## Results for crystals that contain platinum: Drude plasma energy and maximum atomic spin moment

Calculations with PBEsol in VASP yield the Drude plasma energy and maximum atomic spin moment of the 8 crystals that contain platinum in the table.

```json
[
  {"crystal": "FeNiPt2 (P2/m)", "Drude plasma energy (eV)": 6.231, "max. spin moment of an atom (μB)": 2.980},
  {"crystal": "FeNi2Pt (Cmmm)", "Drude plasma energy (eV)": 5.581, "max. spin moment of an atom (μB)": 2.904},
  {"crystal": "FeNi2Pt (R-3m)", "Drude plasma energy (eV)": 6.293, "max. spin moment of an atom (μB)": 2.665},
  {"crystal": "CoNiPt2 (R-3m)", "Drude plasma energy (eV)": 6.594, "max. spin moment of an atom (μB)": 1.878},
  {"crystal": "CoNiPt2 (I-4m2)", "Drude plasma energy (eV)": 5.330, "max. spin moment of an atom (μB)": 1.826},
  {"crystal": "CoNi2Pt (Pmmm)", "Drude plasma energy (eV)": 5.858, "max. spin moment of an atom (μB)": 1.789},
  {"crystal": "MnCo2Pt (Pmmm)", "Drude plasma energy (eV)": 5.243, "max. spin moment of an atom (μB)": 1.467},
  {"crystal": "TiAgPt2 (P4/mmm)", "Drude plasma energy (eV)": 3.647, "max. spin moment of an atom (μB)": 0.487}
]
```

The maximum atomic spin moment of FeNiPt2, 2.980 μB, is the largest in the table, and that of TiAgPt2, 0.487 μB, is the smallest. The Drude plasma energy and the maximum atomic spin moment tend to increase together across the table. The tendency does not hold for CoNiPt2 (R-3m) and FeNiPt2: the Drude plasma energy of CoNiPt2 (R-3m) is higher (6.594 eV against 6.231 eV), but its maximum atomic spin moment, 1.878 μB, is smaller than that of FeNiPt2, 2.980 μB. The mean maximum atomic spin moment is 2.850 μB for the 3 crystals that contain iron and 1.489 μB for all others.